### Point defects in crystals that contain oxygen: maximum atomic spin moment and maximum gap near the Fermi level

The table lists the maximum atomic spin moment and maximum gap near the Fermi level of 12 point defects in crystals that contain oxygen, calculated with PBE+D3 in GPAW 26.7.0. We take the crystal structures from an earlier relaxation with PBE.

```
crystal    crystal structure                                                                defect  max. spin moment of an atom (μB)  max. gap near the Fermi level (eV)
CdSnO3                   R-3                                          Sn vacancy, cell of 29 atoms                             0.476                               0.321
GeSnO4                Pmn2_1                                          Ge vacancy, cell of 23 atoms                             0.446                               0.758
ZnIn2O4               spinel                                          In vacancy, cell of 27 atoms                             0.267                               0.906
MgZnO2                  P3m1                                            Ag-doped, cell of 36 atoms                             0.273                               1.270
Al3InO6                   R3                                                               4.17% N                             0.268                               2.019
Ba2I2O                  Ibam                                                                25% Te                             0.296                               2.239
MgGa2O4               spinel                                          Ga vacancy, cell of 27 atoms                             0.275                               2.542
LiAsO3                   R-3                                                              12.5% Sn                             0.059                               3.021
SiO2                P4_12_12                                                                25% Sb                             0.179                               3.300
KBe2BO3F2                R32                                            Ge-doped, cell of 36 atoms                             0.200                               3.567
CsLiSO4                 P6_3                                            Ba-doped, cell of 28 atoms                             0.071                               3.736
SiGeO4                   I-4  Ga-doped, +2.25% biaxial strain in the (001) plane, cell of 24 atoms                             0.122                               4.147
```

The maximum atomic spin moment and the maximum gap near the Fermi level largely move in opposite directions. Compare Ba2I2O with 25% Te with the In vacancy in ZnIn2O4: Ba2I2O with 25% Te has the larger maximum atomic spin moment (0.296 μB versus 0.267 μB) but the larger maximum gap near the Fermi level (2.239 eV versus 0.906 eV). Of all entries, Ga-doped SiGeO4 reaches the largest maximum gap near the Fermi level (4.147 eV), while the Sn vacancy in CdSnO3 stays at the smallest (0.321 eV).